## Electron affinity, minimum direct gap and ionisation energy across a set of films with (110) faces

Using VASP with PBE, the electron affinity, minimum direct gap and ionisation energy were calculated for 15 films with (110) faces, and the results are gathered in the table. All calculations start from structures that had already been relaxed with PBEsol.

| crystal | crystal structure | film | electron affinity (eV) | minimum direct gap (eV) | ionisation energy (eV) |
|---|---|---|---|---|---|
| ZnGeP2(110) | I-42d | 5.8 Å | 5.156 | 0.39 | 5.35 |
| MgV2O6(110) | C2/m | 6.5 Å | 4.920 | 2.56 | 7.48 |
| InN(110) | zinc blende | 8.8 Å | 4.707 | 0.52 | 5.17 |
| InAgS2(110) | I-42d | 8.2 Å | 4.542 | 1.27 | 5.81 |
| Cu4SeO(110) | P-43m | 6.6 Å | 4.517 | 0.95 | 5.13 |
| Sb4Te3Se3(110) | P-1 | 14.0 Å | 4.445 | 0.40 | 4.81 |
| AgGaS2(110) | I-42d | 8.0 Å | 4.224 | 1.76 | 5.95 |
| CdS(110) | zinc blende | 6.2 Å | 4.017 | 1.82 | 5.83 |
| In2AsP(110) | I-42d | 8.4 Å | 3.951 | 1.09 | 5.05 |
| SiGe(110) | zinc blende | 21.5 Å, H-capped | 3.656 | 0.79 | 4.42 |
| InP(110) | zinc blende | 4.2 Å | 3.595 | 1.87 | 5.35 |
| Mg2CdO3(110) | I4/mmm | 8.9 Å | 3.097 | 2.18 | 4.58 |
| SiO2(110) | C222_1 | 4.3 Å | 2.915 | 5.45 | 8.36 |
| CsBr(110) | CsCl type | 12.0 Å | 1.206 | 3.98 | 5.19 |
| CsCl(110) | rock salt | 9.7 Å | 1.203 | 4.32 | 5.52 |

The largest minimum direct gap in the table belongs to SiO2(110) (5.45 eV), and the smallest to ZnGeP2(110) (0.39 eV). The minimum direct gap and the electron affinity tend to run counter to each other, with a larger minimum direct gap generally accompanied by a smaller electron affinity. MgV2O6(110) does not fit this tendency: its minimum direct gap is larger than that of SiGe(110) (2.56 eV against 0.79 eV), yet its electron affinity is larger (4.920 eV against 3.656 eV).